# Calculated effective electron mass, minimum direct gap and effective hole mass for crystals of space group Cm

We consider 10 crystals of space group Cm. Their effective electron mass, minimum direct gap and effective hole mass were computed in GPAW at the GLLB-SC level and are listed below. Before these calculations, all structures were relaxed with PBE+D3(BJ).

```
crystal,electron mass (mₑ),minimum direct gap (eV),hole mass (mₑ)
MgPbBr2Cl2,1.2,5.6,1.13
W4TeS7,0.6,1.9,0.77
W3Se2S4,0.5,1.8,0.69
Ga2TeSe,0.2,1.3,0.35
PtSn2Se4S2,0.4,1.2,0.38
As4P3Br3,0.3,0.9,0.79
GaInTeSe,0.1,0.8,0.22
Bi2Sb2Te4SeS,0.2,0.7,0.11
Bi3SbTe4Se2,0.1,0.7,0.10
Sb4Te4SeS,0.3,0.5,0.09
```

The minimum direct gap reaches its maximum for MgPbBr2Cl2 and its minimum for Sb4Te4SeS. The two values are 5.6 eV and 0.5 eV. The effective hole mass and the minimum direct gap tend to rise together. Where the effective hole mass is larger, the minimum direct gap is mostly larger too. Not every pair follows this. As4P3Br3 has an effective hole mass of 0.79 mₑ, and W3Se2S4 one of 0.69 mₑ. The minimum direct gap of As4P3Br3 is smaller, however, at 0.9 eV compared with 1.8 eV. We may divide the table into two groups. The 7 crystals that contain selenium have a mean minimum direct gap of 1.0 eV. The others have one of 2.8 eV.